**Point defects in crystals that contain titanium compared by change in volume per atom and maximum gap near the Fermi level**

The table covers 17 point defects in crystals that contain titanium. For each one it lists the change in volume per atom and maximum gap near the Fermi level, as calculated in the unnamed plane-wave code with HSE06.

| crystal | crystal structure | defect | change in volume (%) | max. gap near the Fermi level (eV) |
|---|---|---|---|---|
| Sr2TiO4 | I4/mmm | 12.5% Se | 30.149 | 3.23 |
| TiO2 | rutile | 12.5% La | 18.901 | 4.00 |
| TiAl2O5 | Cmcm | Se-doped, cell of 48 atoms | 5.448 | 3.42 |
| TiZnO3 | R3c | P-doped, cell of 40 atoms | 4.666 | 1.78 |
| CaTiO3 | Pnma | S-doped, cell of 40 atoms | 4.649 | 3.47 |
| CaTiGeO5 | C2/c | S-doped, cell of 32 atoms | 4.516 | 4.22 |
| Sr3Ti2O7 | I4/mmm | P-doped, cell of 48 atoms | 3.654 | 1.50 |
| TiS2 | I4_1/amd | Zr-doped, cell of 24 atoms | 2.612 | 0.35 |
| PbTiO3 | P4mm | Au-doped, cell of 40 atoms | 1.732 | 1.32 |
| SrTiO3 | I4/mcm | 25% Bi | 1.680 | 3.75 |
| Ti3Pb2O8 | C2/m | Sb-doped, cell of 26 atoms | 1.591 | 1.87 |
| MgTi2O5 | Cmcm | Zr-doped, cell of 48 atoms | 1.507 | 4.61 |
| TiFe4Si3 | P4/mmm | As-doped, cell of 32 atoms | 0.988 | 0.93 |
| Zr3TiO8 | P-43m | Hf-doped, cell of 48 atoms | 0.734 | 5.26 |
| MgTiNi2Sb2 | I-42d | 12.5% Te | 0.209 | 0.43 |
| Ti3PbO7 | P2_1/m | Ag-doped, cell of 44 atoms | -0.735 | 1.85 |
| BaTiO3 | R3m | H-doped, cell of 35 atoms | -2.007 | 3.32 |

In this table there is no clear relation between maximum gap near the Fermi level and change in volume per atom.